A comparison of elastic constant C11, mean nearest-neighbour distance, maximum zone-centre phonon frequency without LO shift and elastic constant C12 among crystals of three elements

The following table summarises calculated elastic constant C11, mean nearest-neighbour distance, maximum zone-centre phonon frequency without LO shift and elastic constant C12 for 14 crystals of three elements, obtained with MACE-MPA-0 in MACE.

| crystal | structure | C11 (GPa) | mean nearest-neighbour distance (Å) | max. phonon at Γ, no LO shift (cm⁻¹) | C12 (GPa) |
|---|---|---|---|---|---|
| NbAlN | P31m | 348.65 | 2.058 | 508 | 206.37 |
| GePb6C5 | P31m | 111.10 | 2.345 | 403 | 50.89 |
| InNi2Cu | F-43m | 132.51 | 2.598 | 201 | 139.30 |
| TaCo2W2 | I4/mmm | 336.52 | 2.571 | 173 | 244.79 |
| MgWN2 | P6_3/mmc | 344.94 | 2.163 | 550 | 136.92 |
| FeNiO2 | P4/mmm | 291.39 | 2.155 | 429 | 140.27 |
| TiNiGe | half-Heusler | 211.46 | 2.453 | 230 | 102.62 |
| VMnP | P4/nmm | 195.76 | 2.375 | 360 | 160.49 |
| Sb2CS | P6_3/mmc | 118.06 | 2.603 | 185 | 64.76 |
| TiNbSi4 | I4/mmm | 231.75 | 2.580 | 365 | 60.29 |
| InCu3O2 | R-3m | 59.45 | 1.944 | 610 | 50.16 |
| Zn2Fe3Ni5 | P4/mmm | 258.30 | 2.519 | 236 | 63.13 |
| Al2CoRu | P4mm | 319.20 | 2.533 | 354 | 119.36 |
| TiNi2W | P4/mmm | 291.97 | 2.636 | 187 | 140.44 |

Sorting the crystals by elastic constant C11 reveals a general tendency for the elastic constant C12 to be higher where the elastic constant C11 is higher. A counterexample is provided by Al2CoRu, whose elastic constant C11 of 319.20 GPa is higher than the 195.76 GPa of VMnP, while its elastic constant C12 of 119.36 GPa is lower than that of VMnP, which is 160.49 GPa.